### Table of substitution energy and density of states near the Fermi level: point defects in crystals that contain lead

The table below lists the substitution energy and density of states near the Fermi level of 6 point defects in crystals that contain lead, all calculated with PBE in CP2K.

```
crystal,crystal structure,defect,substitution energy (eV),DOS within 0.4 eV of the Fermi level (states/eV per atom)
GaHg2PtPb2,R-3m,"Ir-doped, cell of 24 atoms",1.248,0.38
CdPbTe2,R-3m,"Sb-doped, cell of 28 atoms",1.052,0.22
Au2PbP2,Cmcm,"Sn-doped, cell of 30 atoms",0.906,0.32
Re2PbO6,R-3m,"In-doped, cell of 27 atoms",0.452,0.33
Sr2GaIn2Pb,P3m1,"Al-doped, cell of 24 atoms",0.419,0.45
PdPb2,I4/mcm,"Au-doped, cell of 24 atoms",0.248,0.47
```

In general, the substitution energy falls as the density of states near the Fermi level rises, though not in every case. The trend does not hold for Ir-doped GaHg2PtPb2 and Sn-doped Au2PbP2. Although the density of states near the Fermi level of Ir-doped GaHg2PtPb2 is higher (0.38 states/eV per atom compared with 0.32 states/eV per atom), its substitution energy of 1.248 eV is higher than the 0.906 eV of Sn-doped Au2PbP2. Among the crystals listed, Ir-doped GaHg2PtPb2 has the highest substitution energy, at 1.248 eV, while Au-doped PdPb2 has the lowest, at 0.248 eV. All defects considered here are neutral. Their energies are given for atoms exchanged with the pure elements.